The table lists change in volume per atom and distance to the site's neighbours for 6 point defects in crystals that contain carbon, all calculated at the PBE level with VASP.

```json
[
  {"crystal": "TaC", "crystal structure": "WC type", "defect": "S-doped, cell of 36 atoms", "change in volume (%)": 2.0, "mean distance to neighbours (Å)": 2.443},
  {"crystal": "TaNb2CN2", "crystal structure": "P3m1", "defect": "Zr-doped, cell of 24 atoms", "change in volume (%)": 1.2, "mean distance to neighbours (Å)": 2.307},
  {"crystal": "TiSiC2", "crystal structure": "P3m1", "defect": "Ta-doped, cell of 32 atoms", "change in volume (%)": 0.8, "mean distance to neighbours (Å)": 2.042},
  {"crystal": "Ta4CN2", "crystal structure": "I4/mmm", "defect": "10% O", "change in volume (%)": 0.2, "mean distance to neighbours (Å)": 2.279},
  {"crystal": "Ti2CN", "crystal structure": "R-3m", "defect": "V-doped, cell of 28 atoms", "change in volume (%)": -0.7, "mean distance to neighbours (Å)": 2.125},
  {"crystal": "Si3C5", "crystal structure": "P-43m", "defect": "B-doped, cell of 32 atoms", "change in volume (%)": -2.5, "mean distance to neighbours (Å)": 1.726}
]
```

Crystals with a larger change in volume per atom mostly have a larger distance to the site's neighbours as well, though not in every case. Ta-doped TiSiC2 and Ta4CN2 with 10% O go against this: Ta-doped TiSiC2 has the larger change in volume per atom (0.8 % against 0.2 %), yet its distance to the site's neighbours is smaller, 2.042 Å against 2.279 Å. Splitting the table, the 3 crystals that contain tantalum give a mean change in volume per atom of 1.1 %, and the remaining ones −0.8 %.